# A table of mean nearest-neighbour distance and band gap for crystals that contain yttrium

For 11 crystals that contain yttrium, the mean nearest-neighbour distance and band gap were calculated with LDA using VASP, and the results are collected in the following table. Derived from the formula alone, the mean atomic mass is not a calculated result.

\begin{tabular}{lrrrr}
\hline
crystal & structure & mean nearest-neighbour distance (Å) & mean atomic mass (u) & band gap (eV) \\
\hline
LaYTi2O6 & P-3m1 & 2.01 & 42 & 0.0 \\
LaYN2 & P4/mmm & 2.52 & 64 & 0.0 \\
YCu4Pt & F-43m & 2.56 & 90 & 0.0 \\
LaY3 & Cu3Au type & 3.50 & 101 & 0.0 \\
YScGa10Co2 & Pmmm & 2.51 & 68 & 0.0 \\
Y4As2Se3 & P-6m2 & 2.78 & 82 & 0.0 \\
CaYAl8 & Cmmm & 2.67 & 34 & 0.0 \\
YSc7N8 & Cmmm & 2.20 & 32 & 0.0 \\
LaYCo2O6 & R32 & 1.97 & 44 & 0.0 \\
YInAgAu3 & R3m & 2.86 & 150 & 0.0 \\
YAgS2O8 & Amm2 & 1.60 & 32 & 2.7 \\
\hline
\end{tabular}

With 3.50 Å, LaY3 shows the largest mean nearest-neighbour distance of the set, whereas YAgS2O8, at 1.60 Å, shows the smallest mean nearest-neighbour distance. In most cases, a crystal with a higher mean atomic mass also has a larger mean nearest-neighbour distance. Against this trend, YScGa10Co2 has a higher mean atomic mass than CaYAl8 (68 u and 34 u), but a mean nearest-neighbour distance that is smaller, 2.51 Å as opposed to 2.67 Å.